# Results for bulk modulus, c-axis thermal expansion coefficient at 300 K and formation energy of crystals that contain indium

Calculated values of the bulk modulus, c-axis thermal expansion coefficient at 300 K and formation energy are reported here for 18 crystals that contain indium. All calculations were carried out in UPET at the PET-OMAD-S level.

```
crystal           bulk modulus (GPa)  c-axis thermal expansion coefficient at 300 K (×10⁻⁶/K)  formation energy (eV/atom)
Sc2AlInN4 (R-3m)              204.47                                                        7                     −1.2674
Sc2GaInN4 (R-3m)              196.97                                                        9                     −1.0113
Sc3InN4 (I4/mmm)              195.26                                                        8                     −1.4892
AlIn2N3 (P-3m1)               188.38                                                        9                     −0.2442
YScIn2N4 (R-3m)               175.87                                                        9                     −0.8920
Al2InP2N (P3m1)                93.16                                                        3                     −0.4269
GaInBP3 (P3m1)                 85.24                                                        2                     −0.0328
Al2InAsP2 (P3m1)               71.47                                                        2                     −0.3854
GaIn2P3 (P3m1)                 68.37                                                        6                     −0.2401
In2AsP (P3m1)                  58.85                                                        7                     −0.1917
AlInSbAs (P3m1)                51.64                                                        6                     −0.1577
In2SbP (P3m1)                  50.05                                                        6                     −0.0826
In4SbAs3 (P3m1)                49.35                                                        1                     −0.1482
InSb (wurtzite)                45.27                                                        3                     −0.0715
In2SbAs (P3m1)                 45.14                                                       −6                     −0.1114
In2SbAs (R3m)                  44.89                                                        5                     −0.1150
GaInSb2 (P3m1)                 43.70                                                       −9                     −0.0765
CsInSe2 (I4/mcm)               19.43                                                       15                     −0.9029
```

Crystals with a larger c-axis thermal expansion coefficient at 300 K tend to have a lower formation energy. An exception is found in In2SbP and Al2InAsP2: the c-axis thermal expansion coefficient at 300 K of In2SbP is larger (6 ×10⁻⁶/K against 2 ×10⁻⁶/K), yet its formation energy is higher (−0.0826 eV/atom against −0.3854 eV/atom).

A further exception is found for In2AsP and Al2InP2N: the c-axis thermal expansion coefficient at 300 K of In2AsP is larger (7 ×10⁻⁶/K against 3 ×10⁻⁶/K), yet its formation energy is higher (−0.1917 eV/atom against −0.4269 eV/atom). Averaged over the 7 crystals that contain antimony, the c-axis thermal expansion coefficient at 300 K is 1 ×10⁻⁶/K, while the remaining crystals average 7 ×10⁻⁶/K.